# Table of ionisation energy, electron affinity and band gap for films with (11-20) faces that contain germanium

The table lists the ionisation energy, electron affinity and band gap of 11 films with (11-20) faces that contain germanium, all calculated with PBE in SIESTA. Before these calculations, all structures were relaxed with a different method, PBEsol.

| crystal | crystal structure | film | ionisation energy (eV) | electron affinity (eV) | band gap (eV) |
|---|---|---|---|---|---|
| Si2GeSnC2(11-20) | P3m1 | 5.2 Å | 4.40 | 4.3 | 0.00 |
| GeSn2C(11-20) | R3m | 7.8 Å | 4.11 | 4.0 | 0.16 |
| Ge3Pb(11-20) | P3m1 | 4.2 Å | 4.57 | 4.1 | 0.46 |
| Si4GeC(11-20) | P3m1 | 3.6 Å | 4.79 | 4.3 | 0.53 |
| GeTe(11-20) | R3m | 8.3 Å | 4.51 | 3.9 | 0.61 |
| GeSn(11-20) | P3m1 | 6.5 Å, H-capped | 4.62 | 3.5 | 1.07 |
| SiGe(11-20) | R-3m | 7.9 Å, H-capped | 4.56 | 3.3 | 1.28 |
| SiGeSn(11-20) | P3m1 | 6.2 Å, H-capped | 4.66 | 3.2 | 1.45 |
| Si2Ge3Sn(11-20) | P3m1 | 6.1 Å, H-capped | 4.63 | 3.0 | 1.59 |
| Ge(11-20) | P6_3/mmc | 6.0 Å, H-capped | 4.91 | 2.7 | 2.16 |
| Si2GeSn(11-20) | P3m1 | 4.1 Å, H-capped | 5.43 | 2.8 | 2.58 |

- The highest ionisation energy belongs to Si2GeSn(11-20) (5.43 eV), the lowest ionisation energy to GeSn2C(11-20) (4.11 eV).
- Crystals with a larger band gap mostly have a higher ionisation energy as well.
- The tendency does not hold for SiGe(11-20) and Si4GeC(11-20). The band gap of SiGe(11-20) is larger (1.28 eV against 0.53 eV), but its ionisation energy is lower (4.56 eV against 4.79 eV).